Crystals that contain platinum: minimum direct gaps

The table below lists the minimum direct gaps of 12 crystals that contain platinum, calculated with PBEsol in VASP 6.6.1. The geometries come from an earlier relaxation with PBE. Unlike the other columns, the mean atomic mass was not calculated. It is fixed by the formula of each crystal.

\begin{tabular}{lrrr}
\hline
crystal & structure & mean atomic mass (u) & minimum direct gap (eV) \\
\hline
Pt3PO4F3 & R3 & 67.0 & 0.6 \\
PtSnSe2S2 & Imm2 & 89.3 & 0.6 \\
CaPt3PbO8 & R3m & 73.9 & 0.6 \\
PtSnSe & P2\_13 & 130.9 & 0.7 \\
SrCaPt3O8 & R3m & 64.7 & 0.8 \\
CaMgPt3O8 & R3m & 59.8 & 1.3 \\
CaZnPt3O8 & R3m & 63.0 & 1.4 \\
Rb4PdPtF12 & R-3m & 48.4 & 1.5 \\
K2PtCl6 & Fm-3m & 54.0 & 1.7 \\
Cs3RbPt2Cl12 & P-4m2 & 72.2 & 1.9 \\
Rb2PtF6 & P-3m1 & 53.3 & 2.5 \\
BaPtF6 & R-3 & 55.8 & 2.6 \\
\hline
\end{tabular}

Averaged over the 3 crystals that contain rubidium, the minimum direct gap is 2.0 eV. The remaining crystals average 1.1 eV. The mean atomic mass and the minimum direct gap broadly move in opposite directions. A crystal with a higher mean atomic mass will usually have a smaller minimum direct gap, though not always. Compare Cs3RbPt2Cl12 with CaMgPt3O8: Cs3RbPt2Cl12 has the higher mean atomic mass (72.2 u against 59.8 u) but the larger minimum direct gap (1.9 eV against 1.3 eV).